**The net spin moment per atom and volume per atom of crystals of space group C2/m**

None of the numbers below were measured. The net spin moment per atom and volume per atom of these 14 crystals of space group C2/m were calculated with PBE+U in VASP.

```
crystal,net moment per atom (μB),volume per atom (Å³)
Cr2As2O7,0.000,13.68
TaNbCo2O8,0.000,11.93
Cs6Ni2O5,0.000,26.12
Cs2K2Mn3O6,0.000,22.16
Na2ScCoF7,0.000,13.95
CoNi3Ag4O8,0.055,10.99
V4CdO10,0.133,13.00
Zn2Cr3FeO8,0.143,10.92
SrV4O8,0.154,14.36
NaV2CoO6,0.200,12.70
Sr2GdAu5S6,0.500,22.63
Lu2Mn3Sb3O14,0.636,12.25
VMnCr2O8,0.667,12.29
Eu2CdB2O6,1.273,12.87
```

There is no clear trend linking volume per atom and net spin moment per atom among these crystals. Take V4CdO10 and Eu2CdB2O6. Their volumes per atom are almost equal, at 13.00 Å³ and 12.87 Å³, while their net spin moments per atom, at 0.133 μB and 1.273 μB, are clearly different.